### Table of band gaps for crystals that contain indium

For 11 crystals that contain indium, the band gaps were calculated with PBE0, using PySCF 2.15.1. The table collects the results. Before these calculations, all structures were relaxed with a different method, PBE+D3(BJ). Mean atomic masses are given by the formula of each crystal and are not results of the calculations. Whether every crystal here can actually be made is not answered by these calculations. Some are known only on paper.

```
crystal,structure,band gap (eV),mean atomic mass (u)
InTe,P6_3/mmc,1.401,121.21
InTe,P-6m2,1.411,121.21
In4Te2SeS,P3m1,1.299,103.19
In4TeSe2S,P3m1,1.543,97.11
InSe,P6_3/mmc,1.691,96.90
In4Se3S,P3m1,1.769,91.03
TaInSe2S2,Pm,1.235,86.31
InS,P-6m2,2.144,73.44
InS,P6_3/mmc,2.213,73.44
InN,wurtzite,1.212,64.41
InN,P-6m2,0.349,64.41
```

The band gap ranges from 0.349 eV for InN (P-6m2) to 2.213 eV for InS (P6_3/mmc). No clear connection between the mean atomic mass and the band gap appears among these crystals.

The series InS (P6_3/mmc) 2.213 eV, InSe 1.691 eV, InTe (P6_3/mmc) 1.401 eV replaces one element by the next one down its group. The band gap decreases at every step. A mean band gap of 1.700 eV holds for the 6 crystals that contain sulfur, against 1.213 eV for the rest.